For 12 crystals that contain germanium, we calculated the net spin moment per atom and formation energy with PBE, using VASP. The results are collected in the table below.

| crystal | structure | net moment per atom (μB) | formation energy (eV/atom) |
|---|---|---|---|
| Nb5Cr4Ni4Ge | I4/mcm | 0.00 | 0.012 |
| CrFe2GeC | Cmcm | 0.55 | 0.012 |
| ZnFeRuGe | I4/mmm | 0.37 | -0.001 |
| Sr2Co2Ge | Fdd2 | 0.29 | -0.009 |
| Zr10Cr3Ge | Ama2 | 0.00 | -0.015 |
| Fe3GeSn | R3m | 1.19 | -0.038 |
| Sr2Cr3Ge2 | Pmma | 0.00 | -0.051 |
| Ni6Mo2Ge3 | Pmmn | 0.00 | -0.148 |
| Mn4CrCo10Ge5 | R-3m | 1.20 | -0.221 |
| LuMn2Fe2Ge2 | P2_12_12 | 0.00 | -0.304 |
| YFe2GeB | Cmcm | 0.43 | -0.370 |
| LiNiGe | Pnma | 0.00 | -0.383 |

For these crystals, knowing the formation energy says little about the net spin moment per atom.